I ran r2SCAN calculations in the unnamed code on 7 crystals of space group Cc that contain selenium to get their lattice parameter c and minimum optical phonon frequency. The table gives the results.

| crystal | c (Å) | min. optical phonon at Γ (cm⁻¹) |
|---|---|---|
| Al2TeSeS | 7.2020 | 54.3 |
| Ga2TeSeS | 7.2162 | 49.3 |
| BeCd2Se3 | 6.9777 | 43.1 |
| Ca2MgSe3 | 7.6601 | 38.1 |
| ZnCd2Se3 | 7.2833 | 38.1 |
| MgCd2Se3 | 7.4382 | 37.4 |
| Sb2TeSeS | 7.9975 | 28.8 |

Where the minimum optical phonon frequency is higher, the lattice parameter c tends to be smaller, with some exceptions. Al2TeSeS does not fit this: its minimum optical phonon frequency is higher than that of BeCd2Se3 (54.3 cm⁻¹ against 43.1 cm⁻¹), yet its lattice parameter c is larger (7.2020 Å against 6.9777 Å). In this set the lattice parameter c is smallest for BeCd2Se3 (6.9777 Å) and largest for Sb2TeSeS (7.9975 Å). Mean lattice parameter c: 7.2331 Å over the 3 crystals that contain cadmium, 7.5190 Å over the rest.